## Crystals of the NiAs type compared by volume per atom and lattice parameter c

Using SevenNet-0 as implemented in SevenNet, we obtain the volume per atom and lattice parameter c of 13 crystals of the NiAs type, shown in the table.

```
crystal  volume per atom (Å³)  c (Å)
PtBi                     23.7  5.605
PtPb                     23.1  5.616
IrSn                     20.1  5.648
HfS                      17.0  6.956
AlP                      16.6  5.953
VAs                      15.4  6.465
MoP                      14.7  6.339
AlCo                     12.8  7.768
ZrN                      12.7  5.822
TaC                      11.8  5.649
TaN                      10.9  5.909
MoC                      10.5  5.653
MoN                      10.2  5.708
```

Across the table, the volume per atom does not follow the lattice parameter c in any clear way.